For 10 point defects in crystals that contain selenium, the outward shift of the neighbours and gap between filled and empty levels given below were obtained from LDA calculations carried out in SIESTA.

```
crystal     crystal structure                                              defect  mean outward shift of neighbours (Å)  gap between filled and empty levels (eV)
ZnCd3Se4                P-43m                        Se vacancy, cell of 31 atoms                                  −0.3                                      1.41
Zn4SeS3                  P3m1           S vacancy (site 1 of 3), cell of 31 atoms                                  −0.3                                      1.07
ZnBeSe2                  P3m1                 Be-on-Zn antisite, cell of 36 atoms                                  −0.2                                      2.49
WSeS                       Pm           S vacancy (site 2 of 4), cell of 23 atoms                                  −0.1                                      0.56
Ge2SeS                      –           S-on-Se antisite, sheet, cell of 36 atoms                                   0.0                                      1.10
Mo2TeSeS2                P3m1           S vacancy (site 2 of 2), cell of 23 atoms                                   0.0                                      0.00
Ge2SnTe2Se               P3m1          Ge vacancy (6-fold site), cell of 23 atoms                                   0.0                                      0.00
WMoSe4                  P-6m2                  Mo-on-W antisite, cell of 24 atoms                                   0.0                                      0.75
Mo4TeSeS6                  Cm    Se-on-S antisite (site 4 of 6), cell of 24 atoms                                   0.0                                      0.44
MoTeSe                  P-6m2  Te-on-Mo antisite (next to 6 Se), cell of 24 atoms                                   0.2                                      0.03
```

Gap between filled and empty levels and outward shift of the neighbours are negatively correlated in this set: crystals whose gap between filled and empty levels is larger mostly have a smaller outward shift of the neighbours. Compared with the S vacancy in WSeS, the S-on-Se antisite in Ge2SeS combines a larger gap between filled and empty levels (1.10 eV versus 0.56 eV) with a larger outward shift of the neighbours (0.0 Å versus −0.1 Å), contrary to the tendency stated above. The mean gap between filled and empty levels is 1.66 eV for the 3 crystals that contain zinc and 0.41 eV for all other crystals in the table.